We calculate the band gaps of 19 crystals that contain hafnium with HSE06 in VASP and collect the values in the table below. A relaxation with PBE provides the crystal structures used here. The mean atomic mass does not come from the calculations. It follows from the formula.

| crystal | mean atomic mass (u) | band gap (eV) |
|---|---|---|
| Sr2HfRuO6 (P4/mmm) | 55.08 | 0.000 |
| NaLaHf2O6 (P4/mmm) | 61.49 | 5.012 |
| HfSn3O8 (Cmmm) | 55.22 | 3.251 |
| ZrHfNbN3 (P-3m1) | 67.44 | 0.000 |
| Hf3Sn3N8 (P-6) | 71.69 | 2.255 |
| ZrHfO4 (I-4m2) | 55.62 | 5.669 |
| HfO2 (Pa-3) | 70.16 | 5.445 |
| Zr2HfTiS8 (C2/m) | 55.44 | 0.879 |
| Rb2Hf2O5 (P4/mmm) | 67.55 | 3.345 |
| Hf3TiO8 (C222) | 59.28 | 4.595 |
| Mg2ZrHfS6 (R3) | 51.07 | 2.578 |
| HfSi2O6 (C2) | 36.74 | 6.717 |
| Hf3SiO8 (C2/m) | 57.63 | 4.263 |
| HfSi2GeO8 (I-4m2) | 36.27 | 2.861 |
| ZrHf2TiS8 (C222) | 62.71 | 0.907 |
| Hf2AgSbO6 (R3) | 68.26 | 4.196 |
| CaSc2HfO6 (R3) | 40.45 | 6.280 |
| NaLiHf4Cu2Se10 (Amm2) | 92.26 | 1.242 |
| Ba4ZrHfTi2O12 (Amm2) | 55.34 | 3.867 |

Across these crystals, the band gap does not follow the mean atomic mass in any clear way. HfSi2O6 and HfSi2GeO8 match closely in mean atomic mass, 36.74 u against 36.27 u, but not in band gap, 6.717 eV against 2.861 eV. The mean band gap is 4.269 eV for the 13 crystals that contain oxygen and 1.310 eV for all others.

Calculations of this kind do not show whether all of these crystals can be made, and some of them exist only on paper.